For 11 films with (11-20) faces, minimum direct gap and ionisation energy were calculated with HSE06@PBE, using GPAW. The results are collected below. Before these calculations, the structures were relaxed with PBEsol.

```
crystal	crystal structure	film	minimum direct gap (eV)	ionisation energy (eV)
InF3(11-20)	R-3c	13.5 Å	5.2	11.460
LiAlO2(11-20)	R-3m	5.6 Å	5.1	7.229
AlGaO3(11-20)	R-3	9.8 Å	4.1	8.397
La2O3(11-20)	P-3m1	9.8 Å	4.1	4.968
MgCdS2(11-20)	P3m1	4.1 Å	3.9	7.166
NaYSO(11-20)	P3m1	6.4 Å	3.8	5.565
Zn2PI(11-20)	P3m1	6.1 Å	3.0	6.117
MgZnHgS3(11-20)	P3m1	6.0 Å	3.0	6.619
YHSe(11-20)	P-6m2	7.6 Å	2.6	5.427
GaP(11-20)	wurtzite	11.5 Å	2.4	5.814
KSr2AsI2(11-20)	P-6m2	4.5 Å	1.8	3.923
```

The ionisation energy ranges from 3.923 eV for KSr2AsI2(11-20) to 11.460 eV for InF3(11-20). Crystals with larger minimum direct gaps mostly have higher ionisation energies as well. The trend does not always hold. La2O3(11-20) has a larger minimum direct gap than Zn2PI(11-20) (4.1 eV against 3.0 eV), yet its ionisation energy is lower: 4.968 eV compared with 6.117 eV. InF3(11-20) and LiAlO2(11-20) have nearly the same minimum direct gap (5.2 eV and 5.1 eV) but clearly different ionisation energies (11.460 eV and 7.229 eV).